# Point defects in crystals that contain copper: maximum atomic spin moment, distance to the site's neighbours and density of states near the Fermi level

I ran PBE calculations in the unnamed plane-wave code for 9 point defects in crystals that contain copper, and the table collects the resulting maximum atomic spin moment, distance to the site's neighbours and density of states near the Fermi level.

| crystal | crystal structure | defect | max. spin moment of an atom (μB) | mean distance to neighbours (Å) | DOS within 0.4 eV of the Fermi level (states/eV per atom) |
|---|---|---|---|---|---|
| MnCuAs | Pnma | Pt-doped, cell of 24 atoms | 3.59 | 2.791 | 0.61 |
| Mn6FeCu | Pm-3 | 16.7% Hf | 1.24 | 2.711 | 1.33 |
| Al2NiCu | Cm | 11.1% Fe | 0.89 | 2.659 | 0.31 |
| Zn2Cu5 | R-3m | 12.5% Mn | 3.09 | 2.622 | 0.35 |
| CoNiCu2 | Cm | Ir-doped, cell of 24 atoms | 1.76 | 2.564 | 1.00 |
| Co2Cu3 | R-3m | 12.5% Ni | 1.65 | 2.530 | 0.88 |
| AlCuSnO4 | Imma | 12.5% N | 0.33 | 1.894 | 0.22 |
| Cu4SiGeO8 | I-4 | 12.5% N | 0.42 | 1.806 | 0.34 |
| Be3CuO4 | Amm2 | N-doped, cell of 32 atoms | 0.65 | 1.680 | 0.33 |

If you compare maximum atomic spin moments and distances to the site's neighbours, the crystals with the larger maximum atomic spin moments mostly also have the larger distances to the site's neighbours. Zn2Cu5 with 12.5% Mn goes against this. Its maximum atomic spin moment is larger than that of Mn6FeCu with 16.7% Hf (3.09 μB against 1.24 μB), yet its distance to the site's neighbours is smaller (2.622 Å against 2.711 Å). If you take only the 3 crystals that contain oxygen, their mean maximum atomic spin moment is 0.47 μB. For the others it is 2.04 μB.